Computed values of band gap and mean nearest-neighbour distance for crystals of space group P-6

Calculations with LDA in CP2K 2026.2 yield the band gap and mean nearest-neighbour distance of 7 crystals of space group P-6, which the table collects. The mean atomic mass is not a result of the calculations but follows directly from the formula. The calculations say nothing about whether each of these crystals can be made. Some of them have so far existed only on paper.

| crystal | mean atomic mass (u) | band gap (eV) | mean nearest-neighbour distance (Å) |
|---|---|---|---|
| LaYH6O6 | 23.6 | 3.846 | 1.1880 |
| Si3Ge3N8 | 29.6 | 3.752 | 1.7502 |
| Si4GeC7 | 22.4 | 0.242 | 1.6576 |
| Si4SnC7 | 26.3 | 0.171 | 1.6751 |
| Ca3Ag3As2P | 69.4 | 0.000 | 2.7265 |
| V3Ga3P8 | 43.6 | 0.000 | 2.2864 |
| Ca3Ag3Bi2P | 99.2 | 0.000 | 2.7975 |

Among the crystals, 3 contain phosphorus. Their band gaps average 0.000 eV, those of the others 2.003 eV. As a tendency, the mean nearest-neighbour distance is smaller in those crystals whose band gap is larger. Si3Ge3N8 and Si4GeC7 depart from this pattern. The band gap is larger for Si3Ge3N8 (3.752 eV) than for Si4GeC7 (0.242 eV), yet the mean nearest-neighbour distance of Si3Ge3N8, at 1.7502 Å, is larger than the 1.6576 Å found for Si4GeC7.